Calculated net spin moment per atom, degree of spin polarisation near the Fermi level and density of states near the Fermi level of crystals that contain manganese

The net spin moment per atom, degree of spin polarisation near the Fermi level and density of states near the Fermi level of the 9 crystals that contain manganese in the following table are calculated values, obtained with PBEsol as implemented in VASP. The mean atomic mass is fixed by the formula of each crystal and is therefore not a calculated quantity.

```
crystal             mean atomic mass (u)  net moment per atom (μB)  degree of spin polarisation (%)  DOS within 0.2 eV of the Fermi level (states/eV per atom)
Mn3Si (Cu3Au type)                    48                      1.20                            63.86                                                        1.0
MgMn2Ni4Si (R-3m)                     50                      1.00                            22.90                                                        0.6
MnFe (P4/nmm)                         55                      1.47                            47.63                                                        1.3
MnFe2Ni3 (P4/mmm)                     57                      1.29                            23.63                                                        1.0
MnFeGe2 (P2_1)                        64                      0.76                            61.35                                                        0.7
Mn3GaCo3Sn (P4mm)                     66                      1.32                             9.64                                                        1.0
Mn3Ru3AsP2 (P-6)                      67                      1.26                             6.06                                                        0.6
Mn4Fe5Pt (P4/mmm)                     69                      1.46                            23.03                                                        1.3
Mn3Rh3Sn2 (P4mm)                      89                      1.10                             1.78                                                        1.0
```

The net spin moment per atom ranges from 0.76 μB for MnFeGe2 up to 1.47 μB for MnFe. There is a general tendency for the density of states near the Fermi level to be higher in crystals whose net spin moment per atom is larger. Mn3Ru3AsP2 and Mn3Rh3Sn2 go against this: Mn3Ru3AsP2 has the larger net spin moment per atom of the two (1.26 μB against 1.10 μB), yet its density of states near the Fermi level is lower (0.6 states/eV per atom against 1.0 states/eV per atom).